For 11 crystals of three elements, the table gives the band gap and formation energy as calculated with revPBE+D3 in GPAW 26.7.0.

| crystal | structure | band gap (eV) | formation energy (eV/atom) |
|---|---|---|---|
| Hg4SeS3 | P3m1 | 0.000 | -0.1364 |
| AgAsS2 | R-3m | 0.265 | -0.1849 |
| AgBiS2 | R-3m | 0.585 | -0.3545 |
| Cd4SeS3 | P3m1 | 0.996 | -0.7146 |
| GaSBr | Pmmn | 1.480 | -0.8044 |
| Zn4SeS3 | P3m1 | 1.835 | -0.8661 |
| ZnSnO2 | P4mm | 1.318 | -1.0793 |
| K2TeCl6 | Fm-3m | 2.516 | -1.5220 |
| Cs2TeCl6 | Fm-3m | 2.769 | -1.6125 |
| MgSnO2 | P4mm | 1.417 | -1.7176 |
| MgGeO3 | R-3 | 3.801 | -2.1614 |

Among these crystals, Hg4SeS3 has the highest formation energy, at -0.1364 eV/atom, and MgGeO3 the lowest formation energy, at -2.1614 eV/atom. Where the formation energy is higher, the band gap is mostly smaller. GaSBr runs against this tendency: its formation energy is higher than that of ZnSnO2 (-0.8044 eV/atom vs. -1.0793 eV/atom), but its band gap is larger (1.480 eV vs. 1.318 eV). For the 6 crystals that contain sulfur, the mean formation energy is -0.5101 eV/atom, compared with -1.6186 eV/atom for the rest. Going down the group in Zn4SeS3 -0.8661 eV/atom, Cd4SeS3 -0.7146 eV/atom, Hg4SeS3 -0.1364 eV/atom, with only one element replaced, the formation energy increases throughout.